# Lattice parameter a, effective electron mass and formation energy of crystals of space group I-42m

The table lists the lattice parameter a, effective electron mass and formation energy of 6 crystals of space group I-42m, calculated with PBEsol+D3 in SIESTA.

```
crystal     a (Å)  electron mass (mₑ)  formation energy (eV/atom)
K6ZnCdH10   7.367                0.54                      -0.339
AlGaTl2Se4  7.939                0.30                      -0.684
KLaSn2O6    5.662                0.29                      -2.242
Li2CdSnS4   5.620                0.24                      -0.977
Al4Sb3As    6.041                0.20                      -0.186
Mg2AlCuSe4  5.731                0.15                      -0.877
```

Al4Sb3As has the highest formation energy in the table, -0.186 eV/atom, and KLaSn2O6 the lowest, -2.242 eV/atom. On the whole, the formation energy is higher where the lattice parameter a is larger. Against this tendency, AlGaTl2Se4 has a larger lattice parameter a than Al4Sb3As (7.939 Å against 6.041 Å) and still a lower formation energy (-0.684 eV/atom against -0.186 eV/atom). For the 3 crystals that contain aluminium, the formation energy averages -0.582 eV/atom. The other crystals average -1.186 eV/atom. KLaSn2O6 and Mg2AlCuSe4 have nearly the same lattice parameter a (5.662 Å and 5.731 Å), but clearly different values of formation energy: -2.242 eV/atom and -0.877 eV/atom.